Calculated volume per atom and formation energy of crystals that contain nickel

This table gathers calculated values of volume per atom and formation energy for 9 crystals that contain nickel. The calculations used SevenNet-0 and were run in SevenNet.

```
crystal                volume per atom (Å³)  formation energy (eV/atom)
La2ZnNiSb4 (P-4m2)                    25.29                     −0.7442
Ti2Al2NiCu2Pt (P-4m2)                 13.84                     −0.6100
TaNiSi (half-Heusler)                 14.89                     −0.4213
Ni3PdSi2Ge2 (Pm)                      13.66                     −0.4112
Fe2CoNiB4 (Pm)                         7.90                     −0.3706
NiGe (P2_13)                          13.02                     −0.1975
CoNi2Mo (Pmmm)                        11.96                     −0.0500
MnFe3NiPt (P4mm)                      12.14                     −0.0367
Fe2Ni5Ir (I4/mmm)                     11.52                     −0.0060
```

Fe2Ni5Ir shows the highest formation energy in the table, at −0.0060 eV/atom, while La2ZnNiSb4 shows the lowest, at −0.7442 eV/atom. Crystals with a higher formation energy tend to have a smaller volume per atom. An exception appears for MnFe3NiPt and Fe2CoNiB4, where MnFe3NiPt has the higher formation energy (−0.0367 eV/atom against −0.3706 eV/atom) but a larger volume per atom (12.14 Å³ against 7.90 Å³). For the 3 crystals that contain iron, the formation energy averages −0.1378 eV/atom. The other crystals average −0.4057 eV/atom.

The calculations say nothing about whether each of these crystals can be made, and a few are so far only on paper.